Calculated values of layer spacing and band gap are given below for 18 sheets that contain selenium. All were obtained with rev-vdW-DF2 in CP2K 2026.2.

| crystal | form | layer spacing (Å) | band gap (eV) |
|---|---|---|---|
| GeSe | 4 layers | 5.58 | 0.888 |
| TaSnSe2S2 | 2 layers | 5.94 | 0.000 |
| ZrSeS | 2 layers | 6.14 | 0.600 |
| HfTaSe4 | 2 layers | 6.22 | 0.000 |
| TaNbSe2S2 | 2 layers | 6.30 | 0.000 |
| WMoSe2S2 | 2 layers | 6.35 | 0.986 |
| W2MoSe2S4 | 2 layers | 6.36 | 1.358 |
| TiSeS | parallel, S over Se | 6.46 | 0.000 |
| MoSe2 | 4 layers | 6.54 | 0.945 |
| NbSe2 | turned 180°, Se over Nb | 6.54 | 0.000 |
| WSe2 | 4 layers | 6.63 | 1.118 |
| WTeSe | 3 layers | 6.73 | 0.206 |
| TaSeS | turned 180°, Se over S | 6.77 | 0.000 |
| InSe | turned 180°, Se over In | 8.55 | 0.927 |
| In2TeSe | 3 layers | 8.67 | 0.480 |
| ScSbTeSe2 | 2 layers | 9.90 | 0.000 |
| PbBi2Se4 | 2 layers | 13.31 | 0.500 |
| GeSb2Se4 | parallel, Se over Ge | 13.57 | 0.000 |

A clear connection between the band gap and the layer spacing is not apparent in these data. A mean band gap of 1.096 eV is obtained for the 3 crystals that contain molybdenum, compared with 0.315 eV for the rest.